The Poisson's ratio, shear modulus and volume per atom of crystals that contain magnesium

Using UPET and PET-OMat-S, we obtained the Poisson's ratio, shear modulus and volume per atom of 8 crystals that contain magnesium, listed in the table that follows.

```
crystal            Poisson's ratio  shear modulus (GPa)  volume per atom (Å³)
BaCaMg4P4 (P2/m)              0.22                   37                 23.73
LaMgBN (P4/nmm)               0.28                   46                 15.86
Mg2TiO4 (spinel)              0.29                   72                 10.85
LiMg3Ag4 (Im-3m)              0.33                   22                 18.03
Mg3ZnSe3S (R3m)               0.33                   19                 25.14
MgS (wurtzite)                0.35                   18                 23.08
MgCuP (P6_3/mmc)              0.36                   27                 15.65
La2MgAu2Sn (P3m1)             0.38                   15                 26.76
```

Broadly, where the shear modulus is higher, the Poisson's ratio is lower. Compare Mg2TiO4 and BaCaMg4P4. Mg2TiO4 has the higher shear modulus, 72 GPa against 37 GPa, yet the Poisson's ratio of Mg2TiO4, at 0.29, is higher than the 0.22 of BaCaMg4P4. The Poisson's ratio ranges from 0.22 for BaCaMg4P4 to 0.38 for La2MgAu2Sn.